The values below were calculated, not measured. They cover minimum direct gap and mean nearest-neighbour distance for 15 crystals of two elements and were obtained with vdW-DF3-opt1 in Quantum ESPRESSO.

| crystal | structure | minimum direct gap (eV) | mean nearest-neighbour distance (Å) |
|---|---|---|---|
| CaF2 | fluorite | 7.48 | 2.345 |
| MgC2 | C2/m | 3.53 | 1.575 |
| CaC2 | C2/m | 2.65 | 1.686 |
| SrC2 | C2/m | 2.54 | 1.751 |
| MgTe | R3m | 2.44 | 2.789 |
| BaC2 | C2/m | 2.08 | 1.817 |
| ZnS | zinc blende | 2.01 | 2.323 |
| MgTe | NiAs type | 2.00 | 2.960 |
| AlAs | wurtzite | 1.71 | 2.461 |
| GaN | NiAs type | 1.49 | 2.136 |
| SnS2 | CdI2 type | 1.44 | 2.592 |
| GaSe | R3m | 0.66 | 2.451 |
| CdTe | R3m | 0.58 | 2.825 |
| Sb2S3 | P-3m1 | 0.35 | 2.713 |
| Sb2Te3 | P-3m1 | 0.15 | 3.039 |

In mean nearest-neighbour distance, the table spanned 1.575 Å (MgC2) to 3.039 Å (Sb2Te3). A tendency showed between mean nearest-neighbour distance and minimum direct gap: as one rose, the other mostly fell. Against this tendency, MgTe (R3m) had a larger mean nearest-neighbour distance than GaN (2.789 Å and 2.136 Å) but a larger minimum direct gap (2.44 eV and 1.49 eV).